The table lists the elastic constant C13, elastic constant C11, mean nearest-neighbour distance and density of 17 crystals that contain copper, calculated with EAM in LAMMPS 22 Jul 2025.

| crystal | structure | C13 (GPa) | C11 (GPa) | mean nearest-neighbour distance (Å) | density (g/cm³) |
|---|---|---|---|---|---|
| Al4Cu | R-3m | 60.34 | 143.9 | 2.75 | 3.62 |
| TiAlCu | P3m1 | 52.33 | 148.0 | 2.72 | 4.87 |
| AlCuAg | I4mm | 94.02 | 81.6 | 2.71 | 7.00 |
| Cu2AgAu | I4/mmm | 122.72 | 172.7 | 2.70 | 12.29 |
| Ta2Cu3Ag | P3m1 | 57.97 | 64.7 | 2.67 | 12.36 |
| Co3Cu2Pt3 | R3m | 128.74 | 273.6 | 2.57 | 14.41 |
| Ni2Cu7 | P-31m | 87.86 | 244.6 | 2.53 | 8.86 |
| Al3CuPt | P3m1 | 59.99 | 108.4 | 2.53 | 7.14 |
| AlCu2Pt | R-3m | 78.18 | 195.0 | 2.53 | 11.19 |
| Fe2Co3Cu3 | P4mm | 123.95 | 161.2 | 2.51 | 8.56 |
| Co3Ni3Cu2 | P-4m2 | 141.38 | 219.6 | 2.51 | 8.89 |
| Co7Cu3 | P3m1 | 90.95 | 248.2 | 2.51 | 8.84 |
| Co10NiCu | P3m1 | 110.18 | 264.5 | 2.50 | 8.82 |
| Co2Cu | I4/mmm | 130.68 | 266.6 | 2.50 | 8.84 |
| Co3Ni4Cu | P4mm | 142.95 | 297.8 | 2.49 | 8.88 |
| CoNiCu | I4mm | 129.77 | 278.8 | 2.49 | 8.90 |
| NiCu3Pt | P3m1 | 67.69 | 101.8 | 2.39 | 11.32 |

No crystal in the table exceeds the elastic constant C11 of Co3Ni4Cu, 297.8 GPa, and none falls below that of Ta2Cu3Ag, 64.7 GPa. For most crystals, the higher the elastic constant C13, the higher the elastic constant C11. AlCuAg and TiAlCu go against this. AlCuAg has the higher elastic constant C13 (94.02 GPa against 52.33 GPa), yet its elastic constant C11, 81.6 GPa, is lower than that of TiAlCu, 148.0 GPa.